Computed net spin moment per atom, degree of spin polarisation near the Fermi level and mean nearest-neighbour distance, crystals that contain titanium

For 6 crystals that contain titanium, the table shows net spin moment per atom, degree of spin polarisation near the Fermi level and mean nearest-neighbour distance. These are results of PBEsol calculations run in VASP 6.6.1.

| crystal | structure | net moment per atom (μB) | degree of spin polarisation (%) | mean nearest-neighbour distance (Å) |
|---|---|---|---|---|
| Ba2TiReO6 | Fm-3m | 0.0 | 10.96 | 2.16 |
| Ti2O3 | R3m | 0.1 | 15.82 | 1.97 |
| TiNbO4 | P-4m2 | 0.1 | 84.00 | 1.96 |
| Ti2CrC2N | I4mm | 0.2 | 25.11 | 2.07 |
| Ti2VCo2Ge | P-6m2 | 0.2 | 7.01 | 2.46 |
| TiCrAgS4 | P2/m | 0.4 | 19.59 | 2.41 |

Crystals with a higher degree of spin polarisation near the Fermi level mostly have a smaller mean nearest-neighbour distance. Not every pair follows the tendency. Ti2CrC2N has a higher degree of spin polarisation near the Fermi level than Ti2O3 (25.11 % and 15.82 %), but its mean nearest-neighbour distance is larger (2.07 Å and 1.97 Å). The mean nearest-neighbour distance ranges from 1.96 Å for TiNbO4 to 2.46 Å for Ti2VCo2Ge.